# Computed maximum atomic spin moment and density of states near the Fermi level for crystals of the Cu3Au type

We ran LDA (VWN) calculations in FLEUR for 11 crystals of the Cu3Au type. The table shows the resulting maximum atomic spin moment and density of states near the Fermi level. All crystal structures had been relaxed with PBEsol before these calculations. The mean atomic mass was not computed. It is taken from each formula.

```json
[
  {"crystal": "Ni3Pt", "max. spin moment of an atom (μB)": 0.6, "DOS within 0.2 eV of the Fermi level (states/eV per atom)": 1.73, "mean atomic mass (u)": 92.8},
  {"crystal": "NiPt3", "max. spin moment of an atom (μB)": 0.7, "DOS within 0.2 eV of the Fermi level (states/eV per atom)": 1.61, "mean atomic mass (u)": 161.0},
  {"crystal": "Mn3Pt", "max. spin moment of an atom (μB)": 0.4, "DOS within 0.2 eV of the Fermi level (states/eV per atom)": 1.42, "mean atomic mass (u)": 90.0},
  {"crystal": "Fe3Pt", "max. spin moment of an atom (μB)": 2.4, "DOS within 0.2 eV of the Fermi level (states/eV per atom)": 1.39, "mean atomic mass (u)": 90.7},
  {"crystal": "CoPt3", "max. spin moment of an atom (μB)": 1.9, "DOS within 0.2 eV of the Fermi level (states/eV per atom)": 1.38, "mean atomic mass (u)": 161.0},
  {"crystal": "Fe3Si", "max. spin moment of an atom (μB)": 1.9, "DOS within 0.2 eV of the Fermi level (states/eV per atom)": 1.15, "mean atomic mass (u)": 48.9},
  {"crystal": "Fe3Sn", "max. spin moment of an atom (μB)": 2.2, "DOS within 0.2 eV of the Fermi level (states/eV per atom)": 0.91, "mean atomic mass (u)": 71.6},
  {"crystal": "Fe3Ge", "max. spin moment of an atom (μB)": 2.1, "DOS within 0.2 eV of the Fermi level (states/eV per atom)": 0.89, "mean atomic mass (u)": 60.0},
  {"crystal": "MnPt3", "max. spin moment of an atom (μB)": 3.6, "DOS within 0.2 eV of the Fermi level (states/eV per atom)": 0.87, "mean atomic mass (u)": 160.0},
  {"crystal": "GdSn3", "max. spin moment of an atom (μB)": 6.8, "DOS within 0.2 eV of the Fermi level (states/eV per atom)": 0.70, "mean atomic mass (u)": 128.3},
  {"crystal": "MnAl3", "max. spin moment of an atom (μB)": 1.9, "DOS within 0.2 eV of the Fermi level (states/eV per atom)": 0.57, "mean atomic mass (u)": 34.0}
]
```

Of all crystals here, GdSn3 has the largest maximum atomic spin moment (6.8 μB) and Mn3Pt the smallest maximum atomic spin moment (0.4 μB). Where the maximum atomic spin moment is larger, the density of states near the Fermi level is usually lower. Fe3Pt and MnAl3 break the trend. With 2.4 μB, the maximum atomic spin moment of Fe3Pt is larger than the 1.9 μB of MnAl3. The density of states near the Fermi level of Fe3Pt is higher, though: 1.39 states/eV per atom against 0.57 states/eV per atom.